### The volume per atom and density of crystals that contain selenium

The following table gives calculated volume per atom and density for 17 crystals that contain selenium. The calculations used PBE as implemented in VASP 6.6.1. The mean atomic mass is determined by the formula and is independent of the calculations.

| crystal | volume per atom (Å³) | mean atomic mass (u) | density (g/cm³) |
|---|---|---|---|
| Mg3Cd3Te5Se (Cm) | 34.150 | 94 | 4.6 |
| MgHgTeSe (P3m1) | 31.917 | 108 | 5.6 |
| GaIn3Te2Se2 (F222) | 30.431 | 103 | 5.6 |
| Pb5Se3S2 (R-3m) | 28.817 | 134 | 7.7 |
| Pb2SeS (Pmm2) | 28.778 | 131 | 7.6 |
| Cd3Hg3Se2S4 (P3m1) | 27.788 | 102 | 6.1 |
| Sn4TeSeS2 (Pmmm) | 27.769 | 93 | 5.6 |
| KNaNbSe2 (P3m1) | 27.067 | 63 | 3.8 |
| Ag6TeSe5 (P3m1) | 26.944 | 97 | 6.0 |
| La4Se3N2 (Pnnm) | 26.271 | 91 | 5.8 |
| Zn4Hg4TeSe3S4 (P3m1) | 25.948 | 97 | 6.2 |
| Zn2SeS (P-4m2) | 21.837 | 60 | 4.6 |
| Cd3SeS2 (P-3m1) | 21.741 | 80 | 6.1 |
| Cd4SeS3 (Pm-3m) | 21.543 | 78 | 6.0 |
| VCu3SeS3 (R3m) | 20.631 | 52 | 4.2 |
| Zn4Se3O (P-43m) | 20.335 | 64 | 5.3 |
| MgCdSe2O8 (C2/m) | 13.947 | 35 | 4.2 |

The volume per atom and the mean atomic mass tend to rise together in this table. Take Mg3Cd3Te5Se and Pb2SeS. The volume per atom of Mg3Cd3Te5Se is larger, 34.150 Å³ against 28.778 Å³, but its mean atomic mass, 94 u, is lower than that of Pb2SeS, 131 u. Another counterexample is KNaNbSe2, whose volume per atom is larger than that of Zn4Hg4TeSe3S4 (27.067 Å³ against 25.948 Å³), while its mean atomic mass, at 63 u, is lower than the 97 u of Zn4Hg4TeSe3S4. Of the entries, 6 contain tellurium. Their volume per atom averages 29.526 Å³, against 23.523 Å³ for the others. Mg3Cd3Te5Se shows the largest volume per atom in the table (34.150 Å³), while MgCdSe2O8 shows the smallest volume per atom (13.947 Å³).

The results say nothing about whether all of these crystals can be produced, and some are purely hypothetical.